We calculated the volume per atom and density of 18 crystals of space group I-42m with AM05 in SIESTA 5.4.2 and give the results in the table. The column for mean atomic mass is taken from the formula alone.

```
crystal     mean atomic mass (u)  volume per atom (Å³)  density (g/cm³)
Al2GaBN4                      24                  9.42            4.198
Al2GaAsN4                     32                 12.01            4.402
Cu2ZnSnS4                     55                 19.88            4.587
Cu3SbS4                       55                 19.41            4.713
GeNi2O4                       36                 12.61            4.778
MgZn3O4                       36                 11.94            4.944
KLaTi2O6                      37                 11.75            5.224
Cu2HgGeS4                     66                 19.95            5.499
KLaZr2O6                      46                 13.75            5.513
Cu3AsSe4                      73                 21.63            5.579
CdCu2SnSe4                    84                 24.52            5.706
TiCdCu2Te4                   100                 28.84            5.742
GaIn3Te4                     116                 30.98            6.195
AlCd2AuTe4                   120                 32.05            6.212
Cu2HgSnSe4                    95                 25.07            6.311
TiCu2HgTe4                   111                 28.88            6.367
Cu2HgSiTe4                   108                 28.17            6.383
Cu2HgPbTe4                   131                 31.34            6.923
```

In most cases a crystal whose mean atomic mass is higher than another's also has a density that is higher. This does not hold for Cu2ZnSnS4 against MgZn3O4. With 55 u its mean atomic mass is higher than the 36 u of MgZn3O4, but its density is lower: 4.587 g/cm³ compared with 4.944 g/cm³.

Cu2ZnSnS4 has the heavier atoms but still the lower density. This follows from the larger volume per atom in Cu2ZnSnS4: 19.88 Å³, against 11.94 Å³ in MgZn3O4. Density is mean atomic mass over volume per atom, and the volume difference outweighs the mass difference. AlCd2AuTe4 and Cu2HgSiTe4 likewise do not follow the pattern. AlCd2AuTe4 has a higher mean atomic mass than Cu2HgSiTe4 (120 u and 108 u), while its density is lower, at 6.212 g/cm³ for AlCd2AuTe4 and 6.383 g/cm³ for Cu2HgSiTe4. No crystal here has a density above that of Cu2HgPbTe4, which is 6.923 g/cm³, and none has one below that of Al2GaBN4, which is 4.198 g/cm³. The mean density is 6.304 g/cm³ for the 6 crystals that contain tellurium and 5.121 g/cm³ for those that do not.

Not all of these crystals are necessarily possible to make. The calculations do not settle that, and some exist only on paper.